Table of maximum atomic spin moment and volume per atom for crystals that contain vanadium

In this experiment 16 crystals that contain vanadium were calculated with PBE in VASP, and their maximum atomic spin moment and volume per atom are set out below. Unlike the other quantities, the mean atomic mass requires no calculation beyond the formula.

| crystal | structure | max. spin moment of an atom (μB) | mean atomic mass (u) | volume per atom (Å³) |
|---|---|---|---|---|
| V2FeC2 | Pnnm | 1.00 | 36 | 8.96 |
| HfTi2VO8 | P422 | 1.05 | 38 | 10.03 |
| LiV2O4 | spinel | 1.32 | 25 | 10.09 |
| HfV3O8 | C2/m | 1.07 | 38 | 10.67 |
| VCr4SiC | Cmc2_1 | 0.01 | 43 | 10.97 |
| V2Co9Mo | R3m | 0.03 | 61 | 11.04 |
| VIr4B2P | I4/mcm | 0.90 | 109 | 12.16 |
| V2CdGeO6 | R3 | 1.39 | 38 | 12.23 |
| VMn5P4 | Cmc2_1 | 2.51 | 45 | 12.32 |
| Ca3VSbO7 | I4mm | 1.46 | 34 | 13.06 |
| TiVAlNi2 | P4_2/mnm | 0.00 | 49 | 13.37 |
| V4Ru11Ge5 | R-3m | 0.86 | 84 | 13.82 |
| Sc3HfV6Si6 | Amm2 | 0.40 | 49 | 15.25 |
| V2Al3Cu2Ge5 | Cmcm | 0.00 | 56 | 16.12 |
| NbV4GaSn2 | I4/mcm | 0.00 | 75 | 16.43 |
| La3V4Ir4 | I-43m | 0.00 | 126 | 21.01 |

On the whole, the mean atomic mass is higher where the volume per atom is larger. A departure from this is found for Sc3HfV6Si6 and VIr4B2P. Although the volume per atom of Sc3HfV6Si6 is larger (15.25 Å³ versus 12.16 Å³), its mean atomic mass is lower (49 u versus 109 u).

For VIr4B2P and VMn5P4 the volume per atom is nearly equal (12.16 Å³, 12.32 Å³), while the mean atomic mass differs markedly (109 u, 45 u). The largest volume per atom belongs to La3V4Ir4 (21.01 Å³) and the smallest to V2FeC2 (8.96 Å³).